The values below are calculated with MACE-MPA-0 in MACE and cover the change in volume per atom, substitution energy and distance to the site's neighbours of 14 manganese-doped crystals.

<table>
<tr><th>crystal</th><th>crystal structure</th><th>defect</th><th>change in volume (%)</th><th>substitution energy (eV)</th><th>mean distance to neighbours (Å)</th></tr>
<tr><td>ScInCu2</td><td>Heusler</td><td>Mn-doped, cell of 32 atoms</td><td>0.5</td><td>0.91</td><td>2.8273</td></tr>
<tr><td>TiW</td><td>Cmmm</td><td>Mn-doped, cell of 32 atoms</td><td>-1.1</td><td>-0.29</td><td>2.6646</td></tr>
<tr><td>Cu</td><td>fcc</td><td>Mn-doped, cell of 27 atoms</td><td>0.8</td><td>0.30</td><td>2.5903</td></tr>
<tr><td>Fe3Ni</td><td>Fm-3m</td><td>Mn-doped, cell of 32 atoms</td><td>-0.5</td><td>0.03</td><td>2.4764</td></tr>
<tr><td>Cr3Ga</td><td>Pm-3n</td><td>Mn-doped, cell of 32 atoms</td><td>0.1</td><td>0.01</td><td>2.6849</td></tr>
<tr><td>AlCoCu</td><td>half-Heusler</td><td>Mn-doped, cell of 24 atoms</td><td>-0.4</td><td>-0.40</td><td>2.3598</td></tr>
<tr><td>TaC</td><td>rock salt</td><td>Mn-doped, cell of 32 atoms</td><td>-0.7</td><td>2.19</td><td>2.2103</td></tr>
<tr><td>Al4RhIr</td><td>P4/mmm</td><td>Mn-doped, cell of 24 atoms</td><td>-0.5</td><td>1.58</td><td>2.5675</td></tr>
<tr><td>Hf4TiC5</td><td>R-3m</td><td>Mn-doped, cell of 30 atoms</td><td>-1.9</td><td>3.56</td><td>2.2295</td></tr>
<tr><td>LaAl2Ru2B</td><td>P4/mmm</td><td>Mn-doped, cell of 24 atoms</td><td>-0.5</td><td>0.80</td><td>2.0938</td></tr>
<tr><td>Fe2As</td><td>P4/nmm</td><td>Mn-doped, cell of 24 atoms</td><td>0.0</td><td>-0.16</td><td>2.5477</td></tr>
<tr><td>Ge</td><td>P4_32_12</td><td>Mn-doped, cell of 48 atoms</td><td>-0.4</td><td>1.21</td><td>2.5250</td></tr>
<tr><td>Ti</td><td>fcc</td><td>Mn-doped, cell of 27 atoms</td><td>-1.0</td><td>0.27</td><td>2.8715</td></tr>
<tr><td>TiIr3</td><td>Cu3Au type</td><td>Mn-doped, cell of 32 atoms</td><td>-0.4</td><td>2.44</td><td>2.7212</td></tr>
</table>

Of all crystals listed, Mn-doped Hf4TiC5 shows the highest substitution energy, at 3.56 eV, while Mn-doped AlCoCu shows the lowest, at -0.40 eV. Across the table, the substitution energy does not follow the change in volume per atom in any clear way.

The defect energies describe neutral defects, with atoms exchanged with the pure elements.